# Computed minimum direct gaps for crystals of space group R3m

For 12 crystals of space group R3m, the minimum direct gaps given in the table were obtained from PBE0@PBE calculations performed with GPAW. The geometries were taken from earlier relaxations performed with rev-vdW-DF2. The mean atomic mass requires no calculation, as it is fixed by the chemical formula. Calculations of this kind do not show whether all of these crystals can be made, and some of them exist only on paper.

| crystal | minimum direct gap (eV) | mean atomic mass (u) |
|---|---|---|
| BiSbTe2Se | 0.50 | 132.98 |
| Ga2BiBr | 1.59 | 107.08 |
| WTe2 | 2.30 | 146.35 |
| Ga2AsBr | 2.39 | 73.57 |
| GaInAsCl | 2.49 | 73.73 |
| HfSeS | 2.62 | 96.51 |
| MoSe2 | 2.62 | 84.63 |
| AlInAsCl | 2.72 | 63.04 |
| WO2 | 2.88 | 71.95 |
| WS2 | 3.04 | 82.65 |
| MgPbS2 | 3.09 | 73.91 |
| BN | 6.84 | 12.41 |

A smaller minimum direct gap is mostly found in crystals whose mean atomic mass is higher. For WS2 and Ga2AsBr the tendency does not hold. With 82.65 u, the mean atomic mass of WS2 is higher than the 73.57 u of Ga2AsBr, yet its minimum direct gap, 3.04 eV, is larger than 2.39 eV. Among the crystals in the table, BN has the largest minimum direct gap (6.84 eV), whereas BiSbTe2Se has the smallest (0.50 eV).